The values in the table were obtained from PET-OMAD-S calculations in UPET and cover the elastic constant C11 and shear modulus of 12 crystals that contain vanadium.

| crystal | structure | C11 (GPa) | shear modulus (GPa) |
|---|---|---|---|
| Hf4VC5 | R-3m | 472.76 | 177 |
| Ti3VC2N2 | R-3m | 493.59 | 173 |
| ZrV3C4 | Pm-3m | 554.79 | 169 |
| TaVN2 | P321 | 484.87 | 167 |
| Ti2VCN2 | P3m1 | 492.61 | 167 |
| HfNbV2N4 | P-6m2 | 509.43 | 156 |
| TaVN | P4/nmm | 473.85 | 154 |
| ZrTiVN3 | I4mm | 464.85 | 136 |
| TaVC2 | P-6 | 386.36 | 115 |
| TaV4Si3 | I4/mcm | 394.16 | 105 |
| Ta2V2CN | P3m1 | 416.41 | 92 |
| Sr2ScVO6 | P4/mmm | 303.77 | 92 |

Of the crystals in the table, ZrV3C4 had the highest elastic constant C11, at 554.79 GPa, and Sr2ScVO6 the lowest elastic constant C11, at 303.77 GPa. On the whole, the shear modulus was higher where the elastic constant C11 was higher, although the tendency was not strict. Comparing HfNbV2N4 with Hf4VC5 went against the tendency: the elastic constant C11 of HfNbV2N4 was higher (509.43 GPa against 472.76 GPa), yet its shear modulus was lower (156 GPa against 177 GPa). Hf4VC5 and ZrTiVN3 had nearly the same elastic constant C11 (472.76 GPa and 464.85 GPa) but a clearly different shear modulus: 177 GPa against 136 GPa.